Computed band gaps for crystals that contain bismuth

We computed the band gaps of 9 crystals that contain bismuth at the G0W0@PBE level in VASP 6.6.1, and the table gathers the values. Before the calculations reported here, each structure was relaxed with PBE+D3(BJ). The mean atomic mass is not produced by the calculations but is fixed by the formula.

```
crystal,structure,mean atomic mass (u),band gap (eV)
NbBiI8,C2/m,131.7,0.9
Bi2Se3,R-3m,131.0,0.4
BiTeF,P6_3mc,118.5,1.4
ScBiTe2Se,R3m,117.6,0.9
BiAsTeSe2,R3m,113.9,0.6
ScBiTe2S,R3m,108.2,0.9
Bi2S2BrCl,Pmn2_1,99.6,2.6
LiBiO2,P4mm,62.0,2.2
AlBiO3,P4mm,56.8,2.8
```

The band gap ranges from 0.4 eV for Bi2Se3 to 2.8 eV for AlBiO3. Crystals with a higher mean atomic mass mostly show a smaller band gap, although not every pair need follow this. The trend does not hold for NbBiI8 and BiAsTeSe2. Although the mean atomic mass of NbBiI8 is higher (131.7 u versus 113.9 u), its band gap (0.9 eV) is larger than that of BiAsTeSe2 (0.6 eV). The 3 crystals that contain selenium have a mean band gap of 0.6 eV, compared with 1.8 eV for the rest.